Computed ionisation energy and minimum direct gap across a set of films with (11-20) faces

This table reports the ionisation energy and minimum direct gap of 13 films with (11-20) faces, calculated with PW91 using VASP. For every crystal, the structure entering these calculations had first been relaxed with PBE.

| crystal | crystal structure | film | ionisation energy (eV) | minimum direct gap (eV) |
|---|---|---|---|---|
| Li2TaSbO6(11-20) | R-3 | 7.8 Å | 7.2 | 2.086 |
| ZnSnO3(11-20) | R3c | 10.7 Å | 7.0 | 0.845 |
| Hg2PBr(11-20) | R3m | 6.5 Å | 5.8 | 1.861 |
| ZnCdTe2(11-20) | P3m1 | 9.0 Å | 5.5 | 1.700 |
| Ga2CS(11-20) | R3m | 7.0 Å | 5.2 | 1.107 |
| SiC2(11-20) | P3m1 | 5.9 Å | 5.1 | 0.528 |
| Si5C(11-20) | P3m1 | 3.6 Å | 5.1 | 0.768 |
| GaInSbAs(11-20) | R3m | 6.6 Å | 4.8 | 0.480 |
| Si2Sn(11-20) | P3m1 | 8.3 Å, H-capped | 4.7 | 1.228 |
| Sn5Se3S2(11-20) | R-3m | 8.4 Å | 4.7 | 0.976 |
| SnGeSiC(11-20) | P3m1 | 7.5 Å | 4.6 | 0.159 |
| CaCd2As2(11-20) | P-3m1 | 6.7 Å | 4.4 | 0.204 |
| TiSiC2(11-20) | P3m1 | 8.0 Å | 4.2 | 0.710 |

Crystals with a higher ionisation energy tend to have a larger minimum direct gap as well. One deviation concerns ZnSnO3(11-20) and Si2Sn(11-20), where the ionisation energy is higher for ZnSnO3(11-20) (7.0 eV, compared with 4.7 eV for Si2Sn(11-20)) but the minimum direct gap of ZnSnO3(11-20) (0.845 eV) is smaller than that of Si2Sn(11-20) (1.228 eV). At the upper end of the range of ionisation energy lies Li2TaSbO6(11-20) with 7.2 eV, and at the lower end TiSiC2(11-20) with 4.2 eV.